## The mean nearest-neighbour distance, surface energy and net spin moment per atom of films that contain aluminium

The table lists the mean nearest-neighbour distance, surface energy and net spin moment per atom of 10 films that contain aluminium. All values were calculated with PBEsol in the unnamed plane-wave code.

```
crystal           crystal structure   film  mean nearest-neighbour distance (Å)  surface energy (J/m²)  net moment per atom (μB)
V2AlFe3(110)                 P4/mmm  8.0 Å                                2.347                   2.72                      0.00
AlNi3(311)               Cu3Au type  4.2 Å                                2.356                   2.67                      0.16
Al5CoRu4(110)                P4/mmm  6.3 Å                                2.525                   2.50                      0.07
Al5Co4Pt(110)                P4/mmm  7.9 Å                                2.441                   2.30                      0.13
MnAl2Co(110)                 P4/mmm  4.0 Å                                2.451                   2.29                      0.65
MnAl(101)                    P4/mmm  8.5 Å                                2.564                   2.02                      1.22
Al5FeCu4(010)                  C2/m  8.0 Å                                2.449                   1.64                      0.15
TiAlAg2(110)                 P4/mmm  8.4 Å                                2.713                   1.41                      0.31
EuAl2GaAs(11-20)               P3m1  6.3 Å                                2.639                   0.87                      1.38
Li2VAlO4(100)                  Pmmn  6.1 Å                                1.842                   0.73                      0.25
```

The net spin moment per atom ranges from 0.00 μB for V2AlFe3(110) to 1.38 μB for EuAl2GaAs(11-20). In most cases, a higher surface energy goes with a smaller net spin moment per atom. Exceptions may occur. Against this tendency, the net spin moment per atom of MnAl(101) (1.22 μB) is larger than that of Li2VAlO4(100) (0.25 μB), although MnAl(101) has a higher surface energy (2.02 J/m² against 0.73 J/m²).